### Mean nearest-neighbour distance and surface energy across films with (110) faces that contain palladium

I ran MEAM calculations in LAMMPS on 16 films with (110) faces that contain palladium, and the table below collects their mean nearest-neighbour distance and surface energy.

| crystal | crystal structure | film | mean nearest-neighbour distance (Å) | surface energy (J/m²) |
|---|---|---|---|---|
| Co5Pd(110) | P4/mmm | 5.4 Å | 2.447 | 2.246 |
| Co3Pd2(110) | I4/mmm | 7.4 Å | 2.482 | 2.123 |
| FePd(110) | P4/mmm | 11.5 Å | 2.631 | 2.064 |
| Co2Pd(110) | I4/mmm | 3.7 Å | 2.379 | 2.022 |
| Ti3Pd5(110) | P4/mmm | 9.3 Å | 2.656 | 1.986 |
| Co3Pd(110) | Pmmm | 4.1 Å | 2.438 | 1.958 |
| Ni3Pd2(110) | I4/mmm | 3.8 Å | 2.473 | 1.798 |
| Fe3Pd(110) | Fm-3m | 6.2 Å | 2.480 | 1.776 |
| Pd(110) | fcc | 5.5 Å | 2.666 | 1.727 |
| CoPd(110) | Pmmm | 4.2 Å | 2.511 | 1.725 |
| NiPd(110) | P4/mmm | 11.3 Å | 2.597 | 1.716 |
| Pd8Mo(110) | I4/mmm | 5.8 Å | 2.730 | 1.660 |
| FePd3(110) | Pmmm | 8.9 Å | 2.688 | 1.651 |
| CuPd(110) | CsCl type | 6.3 Å | 2.506 | 1.516 |
| Ni3Pd(110) | Pmmm | 4.1 Å | 2.484 | 1.512 |
| AlPd(110) | P2_13 | 3.4 Å | 2.329 | 1.218 |

Sorting by mean nearest-neighbour distance does not bring the surface energy into any recognisable order. Averaged over the 5 crystals that contain cobalt, the surface energy is 2.015 J/m², against 1.693 J/m² for the rest.

Co3Pd2(110) and Ni3Pd(110) share almost the same mean nearest-neighbour distance, at 2.482 Å and 2.484 Å, but their surface energy differs, 2.123 J/m² for Co3Pd2(110) and 1.512 J/m² for Ni3Pd(110). Of all entries, Co5Pd(110) shows the highest surface energy, 2.246 J/m². At the other end is AlPd(110), with 1.218 J/m².